**Computed maximum gap near the Fermi level and maximum atomic spin moment of selected point defects in crystals that contain sulfur**

The table lists the maximum gap near the Fermi level and maximum atomic spin moment of 12 point defects in crystals that contain sulfur, calculated with r2SCANh in VASP. The calculations used crystal structures relaxed with r2SCAN.

| crystal | crystal structure | defect | max. gap near the Fermi level (eV) | max. spin moment of an atom (μB) |
|---|---|---|---|---|
| Zn2BeCd3S6 | P3m1 | Bi-doped, cell of 36 atoms | 1.737 | 0.294 |
| CrCuS2 | R3m | Sn-doped, cell of 28 atoms | 0.527 | 3.073 |
| Mg2InAgS4 | I-42m | Bi-doped, cell of 40 atoms | 2.438 | 0.030 |
| Zn2BeS3 | P3m1 | 25% In | 0.674 | 0.248 |
| BaS | rock salt | Ba vacancy, cell of 31 atoms | 2.643 | 0.162 |
| BeS | zinc blende | Sb-doped, cell of 54 atoms | 2.169 | 0.435 |
| KBiS2 | R-3m | Bi-on-S antisite, cell of 28 atoms | 1.116 | 0.393 |
| InAgS2 | I-42d | Pt-doped, cell of 32 atoms | 0.739 | 0.569 |
| Mg3TeSeS | Imm2 | As-doped, cell of 30 atoms | 1.701 | 0.346 |
| Cr2CdS4 | spinel | Sb-doped, cell of 28 atoms | 0.512 | 3.251 |
| Hg3S2Cl2 | I2_13 | 25% Se | 1.314 | 0.423 |
| Li2S | antifluorite | Zn-doped, cell of 48 atoms | 3.339 | 0.281 |

For most crystals in the table, a larger maximum atomic spin moment corresponds to a smaller maximum gap near the Fermi level. Sb-doped BeS has a larger maximum atomic spin moment than Zn2BeS3 with 25% In (0.435 μB against 0.248 μB), but its maximum gap near the Fermi level is larger (2.169 eV against 0.674 eV). With 3.251 μB, Sb-doped Cr2CdS4 has the largest maximum atomic spin moment in the table, while Bi-doped Mg2InAgS4 has the smallest, 0.030 μB.